**Crystals of space group I-4 and their effective electron mass and effective hole mass**

We calculated the effective electron mass and effective hole mass of 15 crystals of space group I-4 at the PBE level with CP2K 2026.2. The values are listed in the table below. Unlike the other columns, the mean atomic mass is obtained from the formula alone and not from the calculations.

| crystal | electron mass (mₑ) | hole mass (mₑ) | mean atomic mass (u) |
|---|---|---|---|
| LiCdPO4 | 0.6 | 3.9 | 30.6 |
| LiZnAsO4 | 0.5 | 3.2 | 30.2 |
| ZrHfSn2O8 | 0.4 | 2.2 | 52.9 |
| Hf5GeN8 | 0.7 | 1.6 | 76.9 |
| Zr2SiGeO8 | 1.6 | 1.6 | 34.3 |
| Hf5SiN8 | 1.5 | 1.3 | 73.8 |
| SiGeS4 | 1.0 | 1.2 | 38.2 |
| VBi2AsO8 | 2.4 | 1.2 | 56.0 |
| La4ZnHgSe8 | 0.3 | 0.9 | 103.8 |
| ZnHgSiS4 | 0.2 | 0.8 | 60.3 |
| Li2AlInS4 | 0.4 | 0.8 | 35.5 |
| Li2AlInSe4 | 0.3 | 0.6 | 58.9 |
| Li2AlInTe4 | 0.2 | 0.4 | 83.3 |
| ZnIn2Te4 | 0.1 | 0.2 | 115.1 |
| GaAuGeSe4 | 0.1 | 0.2 | 93.6 |

There is a broad tendency for the effective hole mass to increase with the effective electron mass: entries with a larger effective electron mass mostly show a larger effective hole mass. A comparison of VBi2AsO8 and LiZnAsO4 runs against this tendency. VBi2AsO8 has the larger effective electron mass of the two (2.4 mₑ against 0.5 mₑ), while its effective hole mass (1.2 mₑ) is smaller than that of LiZnAsO4 (3.2 mₑ). The same departure from the trend is seen for SiGeS4 and ZrHfSn2O8: the effective electron mass is larger for SiGeS4 (1.0 mₑ) than for ZrHfSn2O8 (0.4 mₑ), but the effective hole mass of SiGeS4 (1.2 mₑ) is smaller than that of ZrHfSn2O8 (2.2 mₑ). Taking the 5 entries that contain oxygen separately, we obtain a mean effective electron mass of 1.1 mₑ, against 0.5 mₑ for the rest of the table. The values Li2AlInS4 0.4 mₑ, Li2AlInSe4 0.3 mₑ, Li2AlInTe4 0.2 mₑ show a monotonic decrease in the effective electron mass as the varying element descends its group.